For 9 crystals that contain antimony, the table gives the formation energy, mean nearest-neighbour distance and maximum zone-centre phonon frequency without LO shift, as calculated with PBEsol in Quantum ESPRESSO. Some of these crystals exist only on paper, and calculations of this kind do not show which of them can be made.

```
crystal      structure  formation energy (eV/atom)  mean nearest-neighbour distance (Å)  max. phonon at Γ, no LO shift (cm⁻¹)
Al4SbAsP2         Pmm2                      -0.387                                 2.43                                 400.1
AlInSbP          P-4m2                      -0.173                                 2.54                                 372.2
BaZnSbF         P4/nmm                      -1.802                                 2.68                                 242.7
Ga4SbAs2P        P-42m                      -0.251                                 2.44                                 325.0
Cs2NbSbO6       P4/mmm                      -1.868                                 2.21                                 604.6
Ga2InSb3          Imm2                      -0.099                                 2.67                                 213.8
SrSb2O6          P-31m                      -1.946                                 2.07                                 639.3
MnPt2Sb        Heusler                      -0.157                                 2.78                                 167.7
InSb       zinc blende                      -0.074                                 2.82                                 172.8
```

- Of all entries, SrSb2O6 has the highest maximum zone-centre phonon frequency without LO shift and MnPt2Sb the lowest: 639.3 cm⁻¹ and 167.7 cm⁻¹.
- The maximum zone-centre phonon frequency without LO shift tends to be lower where the mean nearest-neighbour distance is larger.
- AlInSbP and Ga4SbAs2P go against this. AlInSbP has the larger mean nearest-neighbour distance (2.54 Å against 2.44 Å), yet its maximum zone-centre phonon frequency without LO shift is higher: 372.2 cm⁻¹ against 325.0 cm⁻¹.